Here are 9 crystals of two elements with their mean nearest-neighbour distance, Debye temperature and Young's modulus. The values come from PBEsol calculations run in VASP 6.6.1.

```
crystal	structure	mean nearest-neighbour distance (Å)	elastic Debye temperature (K)	Young's modulus (GPa)
Na3P	I4/mmm	2.9919	327.75	37.86
CaH2	fluorite	2.3242	597.10	79.05
Cu5W	P6_322	2.5561	310.20	141.55
Nb2Mo	Fmmm	2.7159	336.74	168.16
CeO2	fluorite	2.3373	471.13	212.63
CoSi	P2_13	2.2975	653.43	327.19
Ir3Ge	I4/mcm	2.5174	352.67	329.94
Co2Mo	P6_3/mmc	2.4172	537.96	356.58
PdRu3	Cu3Au type	2.6781	523.02	448.47
```

Of all the crystals listed, CoSi has the highest Debye temperature and Cu5W the lowest Debye temperature: 653.43 K and 310.20 K, respectively. Going up in Debye temperature, the mean nearest-neighbour distance mostly goes down: a higher Debye temperature tends to come with a smaller mean nearest-neighbour distance.

One exception is Nb2Mo compared with Cu5W: the Debye temperature of Nb2Mo is higher (336.74 K against 310.20 K), but its mean nearest-neighbour distance is larger, at 2.7159 Å against 2.5561 Å. A further case is PdRu3 versus Ir3Ge: with 523.02 K against 352.67 K, PdRu3 has a higher Debye temperature, but with 2.6781 Å against 2.5174 Å, its mean nearest-neighbour distance is larger.